For 14 crystals of three elements, the density and volume per atom were calculated with PBEsol+D3(BJ)-ATM in the unnamed plane-wave code. The results are listed in the table below.

| crystal | structure | density (g/cm³) | volume per atom (Å³) |
|---|---|---|---|
| LiAlO2 | P4_12_12 | 2.675 | 10.231 |
| GeSiC2 | P-6m2 | 3.730 | 13.882 |
| CuScO2 | R-3m | 4.740 | 12.304 |
| Ga4SbP3 | P-43m | 4.768 | 21.486 |
| GaAlN2 | P-4m2 | 4.810 | 10.764 |
| Zr4Se3S5 | Cm | 4.880 | 21.612 |
| Mg2AlTl | F-43m | 5.498 | 21.139 |
| Ga3AlN4 | P-43m | 5.519 | 10.989 |
| CaMg2Bi2 | P-3m1 | 5.970 | 28.186 |
| ReMo3S8 | P-6m2 | 6.184 | 16.348 |
| BaTiO3 | Amm2 | 6.253 | 12.384 |
| ReMoS4 | P-6m2 | 7.024 | 16.171 |
| Hf4Se3S5 | Cm | 7.173 | 21.438 |
| Hf3SnO8 | P2 | 9.082 | 11.918 |

Here the volume per atom and the density do not vary together in any recognizable way. Density equals mean atomic mass over volume per atom. The factor 1.6605 converts u/Å³ into g/cm³. The density is highest for Hf3SnO8 (9.082 g/cm³) and lowest for LiAlO2 (2.675 g/cm³).